**Computed density of states near the Fermi level and work function, films with (001) faces**

The following table holds calculated density of states near the Fermi level and work function for 12 films with (001) faces. We run all calculations with PBE in GPAW. We take the structures from an earlier relaxation with PBEsol.

\begin{tabular}{lrrrr}
\hline
crystal & crystal structure & film & DOS within 0.2 eV of the Fermi level (states/eV per atom) & work function (eV) \\
\hline
TiNb2(001) & – & 10 Å, Ti at the surface & 1.294 & 3.34 \\
Nb(001) & – & 10 Å, Nb at the surface & 1.028 & 3.60 \\
Nb3Cd2(001) & – & 8 Å, Cd at the surface & 0.917 & 4.11 \\
Li2AgSn2(001) & I4\_1/amd & 5.0 Å & 0.646 & 3.28 \\
ZrSb(001) & – & 8 Å, Sb at the surface & 0.553 & 3.90 \\
Ba2BiSb2(001) & Immm & 15.0 Å & 0.500 & 1.47 \\
Pt2BiAs3(001) & – & 11 Å, Bi at the surface & 0.487 & 3.81 \\
TaWMoSi6(001) & – & 10 Å, Ta at the surface & 0.433 & 4.82 \\
ZnPt(001) & P2\_13 & 4.9 Å & 0.419 & 4.85 \\
Al4Ga(001) & C2/m & 18.2 Å & 0.401 & 4.12 \\
Ni3PdSi4(001) & – & 11 Å, Pd at the surface & 0.334 & 4.52 \\
ScBi(001) & rock salt & 12.0 Å & 0.201 & 4.16 \\
\hline
\end{tabular}

The table shows a tendency for work function to fall where density of states near the Fermi level rises. The tendency does not hold for Nb(001) and Ba2BiSb2(001). With 1.028 states/eV per atom against 0.500 states/eV per atom, Nb(001) has the higher density of states near the Fermi level, yet its work function (3.60 eV) is larger than that of Ba2BiSb2(001) (1.47 eV). On average, the density of states near the Fermi level comes to 1.080 states/eV per atom for the 3 crystals that contain niobium and to 0.442 states/eV per atom for the rest. For density of states near the Fermi level, the values run between 0.201 states/eV per atom for ScBi(001) and 1.294 states/eV per atom for TiNb2(001).